Listed below are 9 point defects in crystals that contain tellurium together with their maximum gap near the Fermi level, defect formation energy and maximum shift of a host atom, as calculated in CP2K at the PBE level.

```
crystal	crystal structure	defect	max. gap near the Fermi level (eV)	defect formation energy (eV)	max. shift of a host atom (Å)
SrCaTeS	R3m	Sr-on-Ca antisite, cell of 28 atoms	1.734	0.0	0.1
CsRbTeSe4	Cm	Te-on-Se antisite (site 1 of 2), cell of 28 atoms	0.888	0.2	0.1
Ge4Te3S	Pm	Ge vacancy (site 3 of 4), cell of 31 atoms	0.591	0.8	0.4
ZnCdTe2	P3m1	Zn-on-Te antisite (next to 1 Cd and 3 Zn), cell of 36 atoms	0.500	3.4	0.6
Cd5TeSe4	R3m	Se vacancy (site 1 of 4), cell of 29 atoms	0.418	2.7	0.7
GaInTeSe	–	In vacancy, sheet, cell of 35 atoms	0.353	2.4	1.5
Sb4Te5Se	–	Se-on-Sb antisite (next to 1 Se and 5 Te), sheet, cell of 20 atoms	0.343	1.0	0.7
GeBiSbTe4	–	Ge vacancy, sheet, cell of 27 atoms	0.303	1.6	0.3
BiSbTe2Se	–	Te-on-Sb antisite, sheet, cell of 20 atoms	0.300	1.0	0.3
```

The defect formation energy and the maximum shift of a host atom tend to rise together: a higher defect formation energy mostly goes with a larger maximum shift of a host atom. One case running against this is the Zn-on-Te antisite in ZnCdTe2, whose defect formation energy (3.4 eV) exceeds that of the In vacancy in GaInTeSe (2.4 eV) while its maximum shift of a host atom (0.6 Å) is smaller than that of the In vacancy in GaInTeSe (1.5 Å).

Here the defects carry no charge, and the energies assume that atoms are exchanged with the pure elements.